### Table of maximum shift of a host atom, maximum gap near the Fermi level and defect formation energy for point defects in crystals that contain silicon

The maximum shift of a host atom, maximum gap near the Fermi level and defect formation energy given here for 11 point defects in crystals that contain silicon come from PBEsol calculations in VASP.

```
crystal     crystal structure                                                                                defect  max. shift of a host atom (Å)  max. gap near the Fermi level (eV)  defect formation energy (eV)
NiSi3P4                  Fmm2           Li interstitial, +0.75% biaxial strain in the (110) plane, cell of 33 atoms                           0.09                               0.237                           0.3
SiGe3Sn2N8                 Pm                                                      H interstitial, cell of 29 atoms                           0.70                               1.123                           0.9
SiGe2Sn3N8                 Pm                                                     Sn interstitial, cell of 29 atoms                           0.57                               1.092                           2.2
Si                   P6_3/mmc                                                     Si interstitial, cell of 37 atoms                           0.09                               0.251                           2.8
Si5GeN8                 F-43m                                     Ge-on-Si antisite (6-fold site), cell of 28 atoms                           0.08                               2.870                           2.9
Si2GeO6                    C2                                                   Ge-on-Si antisite, cell of 36 atoms                           0.18                               4.434                           3.6
Si5SnC6                  P3m1                                      C-on-Si antisite (site 4 of 5), cell of 48 atoms                           0.25                               0.464                           4.3
SiC3                      R3m  C vacancy (next to 4 C), −0.75% biaxial strain in the (0001) plane, cell of 27 atoms                           0.34                               0.634                           4.8
SiO2                     Pnnm             H interstitial, +0.8% biaxial strain in the (100) plane, cell of 25 atoms                           0.20                               5.255                           5.3
Ge2SiN4                P2_1/m                                            Ge vacancy (site 1 of 2), cell of 27 atoms                           0.19                               2.070                           9.4
Al2SiO5                   P-1                                            Si vacancy (site 1 of 2), cell of 31 atoms                           0.23                               4.425                          15.2
```

Across these crystals, maximum shift of a host atom and defect formation energy vary without a clear connection. Averaged over the 3 crystals that contain tin, the maximum shift of a host atom is 0.51 Å. Over the others it is 0.18 Å.

Defect energies are for neutral defects, with atoms exchanged with the pure elements.